Summary of density and volume per atom for crystals that contain chromium

For 11 crystals that contain chromium, the density and volume per atom were calculated in VASP with PBEsol, and the table collects the results. The mean atomic mass was not a calculated result but followed from the formula.

\begin{tabular}{lrrrr}
\hline
crystal & structure & density (g/cm³) & mean atomic mass (u) & volume per atom (Å³) \\
\hline
NbCrPb & P-62m & 10.821 & 117.37 & 18.01 \\
CrInCuRu & P4mm & 9.346 & 82.86 & 14.72 \\
Cr2GaCuSe6 & R3 & 6.125 & 71.11 & 19.28 \\
CrReS4 & P2/m & 6.950 & 61.07 & 14.59 \\
Cr2Mo4CN5 & P3m1 & 8.532 & 47.49 & 9.24 \\
ZrCr3B2 & P6/mmm & 6.674 & 44.81 & 11.15 \\
MnCr2S4 & spinel & 3.855 & 41.02 & 17.67 \\
YCrO3 & Pnma & 5.838 & 37.78 & 10.75 \\
VCrCN & P4/mmm & 6.367 & 32.24 & 8.41 \\
Ti2CrN3 & P-3m1 & 5.844 & 31.63 & 8.99 \\
LiCrO2 & C2/m & 4.455 & 22.73 & 8.47 \\
\hline
\end{tabular}

As a tendency, crystals with a higher mean atomic mass also showed a larger volume per atom. CrReS4 and MnCr2S4 went against this. CrReS4 had the higher mean atomic mass, 61.07 u against 41.02 u, but its volume per atom, 14.59 Å³, was smaller than the 17.67 Å³ of MnCr2S4. The mean volume per atom was 8.88 Å³ for the 3 crystals that contain nitrogen, against 14.33 Å³ for the rest. At the top of the range in volume per atom stood Cr2GaCuSe6 with 19.28 Å³, and at the bottom VCrCN with 8.41 Å³.